# Band gap, minimum optical phonon frequency and density of crystals that contain oxygen

We calculated the band gap, minimum optical phonon frequency and density of 9 crystals that contain oxygen. The method was PBEsol, and the runs were done in the unnamed plane-wave code.

| crystal | structure | band gap (eV) | min. optical phonon at Γ (cm⁻¹) | density (g/cm³) |
|---|---|---|---|---|
| LiNbO3 | P2_1/c | 3.4 | 71.7 | 4.107 |
| ZrNiO3 | R-3 | 1.1 | 164.0 | 5.919 |
| SnSeO | P2_13 | 0.0 | 87.4 | 6.908 |
| Pb2SO5 | C2/m | 3.1 | 35.9 | 7.020 |
| Y2BiO2 | I4/mmm | 0.0 | 62.1 | 7.078 |
| Lu2C2O7 | C2/m | 4.0 | -328.3 | 7.099 |
| BaHfAl2O6 | P4/mmm | 2.1 | -219.0 | 7.475 |
| Ta2O5 | Pmmn | 2.3 | 23.2 | 7.606 |
| LuAlO3 | R-3c | 5.1 | -82.5 | 8.424 |

In the table, ZrNiO3 has the highest minimum optical phonon frequency. That value is 164.0 cm⁻¹. At the other end sits Lu2C2O7, with -328.3 cm⁻¹. Now compare the density with the minimum optical phonon frequency. Crystals whose density is higher mostly have a lower minimum optical phonon frequency. This is a tendency, not a strict rule. Ta2O5 and Lu2C2O7 break the pattern. The density of Ta2O5 is higher: 7.606 g/cm³ against 7.099 g/cm³. But its minimum optical phonon frequency is higher: 23.2 cm⁻¹ against -328.3 cm⁻¹. Pb2SO5 and Lu2C2O7 almost match in density: 7.020 g/cm³ against 7.099 g/cm³. In minimum optical phonon frequency they differ clearly: 35.9 cm⁻¹ against -328.3 cm⁻¹. The table lists the phonon frequencies. Any negative value in it is really an imaginary frequency. Where one shows up, the structure is not stable in this form.